Calculations with PBEsol+D3(BJ) in GPAW 26.7.0 provide the density of states near the Fermi level, mean nearest-neighbour distance and density of 8 elemental crystals, which are set out in the table below.

| crystal | structure | DOS within 0.2 eV of the Fermi level (states/eV per atom) | mean nearest-neighbour distance (Å) | density (g/cm³) |
|---|---|---|---|---|
| Bi | Pm-3m | 0.51 | 3.18 | 10.827 |
| Mg | fcc | 0.45 | 3.12 | 1.881 |
| Al | bcc | 0.41 | 2.75 | 2.809 |
| Mg | bcc | 0.40 | 3.02 | 1.905 |
| Al | P6_3/mmc | 0.39 | 2.79 | 2.860 |
| Al | fcc | 0.38 | 2.81 | 2.868 |
| Zn | R-3m | 0.31 | 2.64 | 8.085 |
| Sn | diamond | 0.05 | 2.79 | 5.868 |

In most cases, a crystal whose mean nearest-neighbour distance is larger than that of another also has the higher density of states near the Fermi level of the two, though some pairs depart from this pattern. Al (fcc) runs against this tendency: its mean nearest-neighbour distance of 2.81 Å is larger than that of Al (bcc) (2.75 Å), yet its density of states near the Fermi level, 0.38 states/eV per atom, is lower than the 0.41 states/eV per atom found for Al (bcc). Al (fcc) and Sn share almost the same mean nearest-neighbour distance (2.81 Å as against 2.79 Å), and yet the density of states near the Fermi level of Al (fcc), 0.38 states/eV per atom, stands clearly apart from the 0.05 states/eV per atom of Sn. Within this set, Bi has the highest density of states near the Fermi level, at 0.51 states/eV per atom, whereas Sn has the lowest density of states near the Fermi level, at 0.05 states/eV per atom.